### A table of mean nearest-neighbour distance and surface energy for films that contain tin

The table below lists the mean nearest-neighbour distance and surface energy of 9 films that contain tin, all calculated with LDA in VASP.

```json
[
  {"crystal": "SiGeSnN4(010)", "crystal structure": "P2_1/m", "film": "7.8 Å", "mean nearest-neighbour distance (Å)": 1.7695, "surface energy (J/m²)": 2.14},
  {"crystal": "GeSn2C(11-20)", "crystal structure": "R3m", "film": "7.7 Å", "mean nearest-neighbour distance (Å)": 2.2585, "surface energy (J/m²)": 0.73},
  {"crystal": "HfSnS3(010)", "crystal structure": "Pnma", "film": "3.7 Å", "mean nearest-neighbour distance (Å)": 2.4004, "surface energy (J/m²)": 0.52},
  {"crystal": "Pd2GeSn(100)", "crystal structure": "Pmn2_1", "film": "3.6 Å", "mean nearest-neighbour distance (Å)": 2.4668, "surface energy (J/m²)": 1.23},
  {"crystal": "LiAuSn2(10-10)", "crystal structure": "P-3m1", "film": "3.7 Å", "mean nearest-neighbour distance (Å)": 2.6231, "surface energy (J/m²)": 0.70},
  {"crystal": "ZnSnSb2(110)", "crystal structure": "I-42d", "film": "6.6 Å", "mean nearest-neighbour distance (Å)": 2.6474, "surface energy (J/m²)": 0.63},
  {"crystal": "Li2AgSn(110)", "crystal structure": "Heusler", "film": "6.7 Å", "mean nearest-neighbour distance (Å)": 2.6677, "surface energy (J/m²)": 0.81},
  {"crystal": "AuSn2(111)", "crystal structure": "fluorite", "film": "7.7 Å", "mean nearest-neighbour distance (Å)": 2.8246, "surface energy (J/m²)": 0.51},
  {"crystal": "SnPbTe2(11-20)", "crystal structure": "R-3m", "film": "4.5 Å", "mean nearest-neighbour distance (Å)": 2.9374, "surface energy (J/m²)": 0.33}
]
```

Sorting the table by surface energy reveals a broad trend: crystals with a higher surface energy mostly have a smaller mean nearest-neighbour distance. The rule does not hold for every pair. Li2AgSn(110) has a higher surface energy than HfSnS3(010) (0.81 J/m² against 0.52 J/m²), yet a larger mean nearest-neighbour distance (2.6677 Å against 2.4004 Å).